### Volume per atom and density of states near the Fermi level across crystals of space group P-3m1

This table holds volume per atom and density of states near the Fermi level for 13 crystals of space group P-3m1, all calculated in VASP at the r2SCAN level.

| crystal | volume per atom (Å³) | DOS within 0.2 eV of the Fermi level (states/eV per atom) |
|---|---|---|
| WMoN2 | 10.1 | 0.43 |
| TiTa2C3 | 10.8 | 0.29 |
| Hf2NbCN2 | 11.5 | 0.29 |
| Al2PN | 11.6 | 0.27 |
| CoNi2Si6 | 12.7 | 0.13 |
| Ga3Ni2 | 13.6 | 0.26 |
| PdIr5 | 14.4 | 0.99 |
| Be2HgP2 | 15.6 | 0.21 |
| Al6CuPt2 | 16.7 | 0.33 |
| Li5In4 | 19.2 | 0.16 |
| InPd | 19.6 | 0.39 |
| In3Pd2 | 20.0 | 0.27 |
| Bi2SbSe3 | 27.3 | 0.55 |

Density of states near the Fermi level and volume per atom show no clear relation in this table. The largest volume per atom in the table belongs to Bi2SbSe3 (27.3 Å³), the smallest to WMoN2 (10.1 Å³).